Scope: 18 crystals that contain gallium. Quantities: minimum direct gaps. Method: r2SCAN0, run in the unnamed code. The crystal structures were relaxed beforehand with a different method, PBEsol. The mean atomic mass is not a calculated result. It follows from the chemical formula.

| crystal | structure | minimum direct gap (eV) | mean atomic mass (u) |
|---|---|---|---|
| GaAs | zinc blende | 2.294 | 72 |
| Al2Ga4As3P3 | Pm | 2.845 | 54 |
| Al2Ga4Sb3P3 | Pm | 1.183 | 66 |
| Al2GaIn2P5 | R3m | 2.883 | 51 |
| YAl3Ga2N6 | P3m1 | 3.224 | 33 |
| LuAlGa2O6 | R3 | 6.640 | 44 |
| YGa2In3N6 | P3m1 | 3.004 | 55 |
| AlGa2InO6 | R3 | 5.656 | 38 |
| Sc3GaN4 | Pmmm | 2.584 | 33 |
| GaInN2 | R-3m | 2.923 | 53 |
| Ga3In2N5 | R3m | 2.168 | 51 |
| Ga2O3 | R-3c | 5.957 | 37 |
| ScAlGa2O6 | R3 | 7.080 | 31 |
| GaInN2 | Cm | 2.483 | 53 |
| YSc3Ga2N6 | P3m1 | 2.834 | 37 |
| GaPO4 | I-4 | 8.170 | 27 |
| Ga3In2P5 | R3m | 2.573 | 59 |
| Ga3In2As5 | R3m | 1.448 | 81 |

As a rule, the minimum direct gap is smaller for the crystals whose mean atomic mass is higher. One exception is YGa2In3N6 against Sc3GaN4: YGa2In3N6 has the higher mean atomic mass (55 u against 33 u), yet its minimum direct gap is larger (3.004 eV against 2.584 eV). The minimum direct gap ranges from 1.183 eV for Al2Ga4Sb3P3 to 8.170 eV for GaPO4.

Some of these crystals exist only on paper, and calculations of this kind do not show which ones can be made.